Table of estimated Vickers hardness, longitudinal speed of sound and volume per atom for crystals of space group P-43m

For 9 crystals of space group P-43m, the estimated Vickers hardness, longitudinal speed of sound and volume per atom were calculated with PET-OMAD-S, using UPET 0.3.1, and are summarised in the table.

```
crystal  estimated Vickers hardness (GPa)  longitudinal speed of sound (km/s)  volume per atom (Å³)
SiSn7                                 2.7                                 3.5                32.653
Al4Sb3P                               4.5                                 5.0                26.679
In4As3N                               4.4                                 4.2                24.567
AlIn3P4                               4.8                                 5.1                24.049
Al4As3P                               5.6                                 6.0                22.250
In3BP4                                6.0                                 5.3                21.163
Al3BAs4                               6.4                                 5.8                20.400
AlGa3P4                               6.7                                 6.1                20.201
InB3P4                               10.7                                 7.6                14.616
```

A larger volume per atom mostly goes with a lower estimated Vickers hardness. An exception is seen for Al4Sb3P and In4As3N: Al4Sb3P has the larger volume per atom of the two (26.679 Å³ against 24.567 Å³), yet its estimated Vickers hardness is higher (4.5 GPa against 4.4 GPa). The 3 crystals that contain boron have a mean volume per atom of 18.726 Å³, the others one of 25.066 Å³.